Below are 9 point defects in crystals that contain arsenic with their defect formation energy, maximum shift of a host atom and outward shift of the neighbours, calculated with MACE-MPA-0+D3(BJ) using MACE.

\begin{tabular}{lrrrrr}
\hline
crystal & crystal structure & defect & defect formation energy (eV) & max. shift of a host atom (Å) & mean outward shift of neighbours (Å) \\
\hline
Al2GaAs2P & P3m1 & As vacancy (next to 3 Al and 1 Ga), +1.5\% biaxial strain in the (0001) plane, cell of 23 atoms & 3.41 & 0.66 & -0.3 \\
Mg2AsI & P3m1 & I vacancy, cell of 35 atoms & 3.17 & 0.10 & 0.1 \\
AlAs & zinc blende & As-on-Al antisite, cell of 32 atoms & 2.56 & 0.06 & 0.1 \\
Al5GaAs6 & Pmm2 & Ga-on-As antisite (site 4 of 4), cell of 24 atoms & 2.09 & 0.07 & 0.1 \\
Al5AsP4 & R3m & P-on-Al antisite (site 2 of 5), cell of 70 atoms & 1.96 & 0.09 & -0.1 \\
BAs & wurtzite & B-on-As antisite, cell of 36 atoms & 1.93 & 0.19 & -0.2 \\
Al4In4Sb5As3 & R3m & In-on-Sb antisite (site 3 of 5), cell of 48 atoms & 1.64 & 0.03 & 0.0 \\
Ga2InAs3 & P3m1 & Ga-on-As antisite (site 3 of 6), cell of 36 atoms & 1.32 & 0.04 & 0.0 \\
In2SbAs & P3m1 & In-on-Sb antisite, +1\% biaxial strain in the (0001) plane, cell of 36 atoms & 1.03 & 0.03 & 0.0 \\
\hline
\end{tabular}

Crystals with a higher defect formation energy tend to have a larger maximum shift of a host atom as well. The As-on-Al antisite in AlAs and the B-on-As antisite in BAs run the other way. The defect formation energy of the As-on-Al antisite in AlAs, at 2.56 eV, is higher than the 1.93 eV of the B-on-As antisite in BAs, yet the maximum shift of a host atom of the As-on-Al antisite in AlAs is smaller, at 0.06 Å against 0.19 Å. The 3 crystals that contain indium have a mean defect formation energy of 1.33 eV, the rest one of 2.52 eV. The defect formation energy is highest for the As vacancy in Al2GaAs2P (3.41 eV) and lowest for the In-on-Sb antisite in In2SbAs (1.03 eV). Each defect is neutral, and any atom that is added or removed comes from or goes to the pure element.